Computed minimum direct gap and ionisation energy for films that contain gallium

The table lists the minimum direct gap and ionisation energy of 10 films that contain gallium, calculated with BLYP in SIESTA 5.4.2. Structural relaxation had been carried out separately, with PBE.

| crystal | crystal structure | film | minimum direct gap (eV) | ionisation energy (eV) |
|---|---|---|---|---|
| ScAlGa2O6(100) | – | 12 Å, Sc at the surface | 3.368 | 6.3 |
| AlGaO3(100) | – | 12 Å, Al at the surface | 2.997 | 6.7 |
| MgAlGaO4(11-20) | R3m | 6.3 Å | 2.505 | 5.9 |
| AlGa2InO6(100) | – | 12 Å, In at the surface | 2.316 | 6.5 |
| Al2Ga3AsP4(11-20) | R3m | 7.9 Å | 1.698 | 5.0 |
| Ga2InAsP2(100) | Imm2 | 8.1 Å | 1.423 | 4.7 |
| Ga2InSb2As(11-20) | P3m1 | 6.6 Å | 0.700 | 4.4 |
| AlGaIn2N4(010) | Cm | 5.0 Å | 0.690 | 4.9 |
| Ga5Sb2As2P(100) | Imm2 | 6.3 Å | 0.657 | 4.5 |
| Ga3SbAs2(100) | I-4m2 | 8.4 Å | 0.649 | 4.3 |

- Where the ionisation energy is higher, the minimum direct gap is mostly larger too.
- An exception is AlGaO3(100): its ionisation energy is higher than that of ScAlGa2O6(100) (6.7 eV against 6.3 eV), yet its minimum direct gap is smaller (2.997 eV against 3.368 eV).
- The ionisation energy of AlGaO3(100), 6.7 eV, is the highest in the table, and that of Ga3SbAs2(100), 4.3 eV, is the lowest.
- The mean ionisation energy is 6.3 eV for the 4 crystals that contain oxygen and 4.6 eV for all others.